This table gives the minimum optical phonon frequency, mean nearest-neighbour distance and density of 20 crystals of four elements. The values are results of calculations with MACE-MPA-0 in MACE 0.3.16.

```
crystal	min. optical phonon at Γ (cm⁻¹)	mean nearest-neighbour distance (Å)	density (g/cm³)
ZrNiPtSi2 (I-4m2)	99.4	2.45	9.0
TiTaNb2C4 (P2/m)	117.6	2.21	8.7
ScRuBi2O6 (P4/mmm)	-250.6	2.16	8.3
Zn2GePbO6 (R3)	100.5	1.98	7.4
La2AlBiO6 (Fm-3m)	-264.5	2.12	7.3
Ba2YTaO6 (C2/m)	22.2	2.20	6.8
SrScFe4Ge4 (C2/m)	39.1	2.49	6.5
NiIrRuSi6 (Imm2)	61.5	2.40	6.5
CoNi2RuSi4 (Pm)	122.6	2.32	6.5
HfTi2RuO8 (Pm)	-160.1	1.99	6.1
Ca2HfRuO6 (C2/m)	98.5	2.09	6.1
Sr2ScTaO6 (Amm2)	53.5	2.13	6.0
BaRuSO2 (P4/mmm)	-144.1	2.32	5.9
Ba2ScNbO6 (P4/mmm)	-181.7	2.20	5.8
Li2TaNbO6 (R-3)	-115.8	2.00	5.8
Ba4MgZr5O15 (Cmmm)	-214.4	2.24	5.6
KScRu2O6 (Amm2)	-45.9	2.06	5.0
Zn6TeSe4S (P3m1)	27.8	2.47	5.0
CaCu2GeSe4 (I-4)	45.8	2.49	4.6
Li2ScBiS4 (C2/m)	65.6	2.64	4.1
```

No clear connection between the minimum optical phonon frequency and the mean nearest-neighbour distance can be seen here.

Negative values in this phonon table should be read as imaginary frequencies. Where such a frequency appears, the structure is not stable in the form given.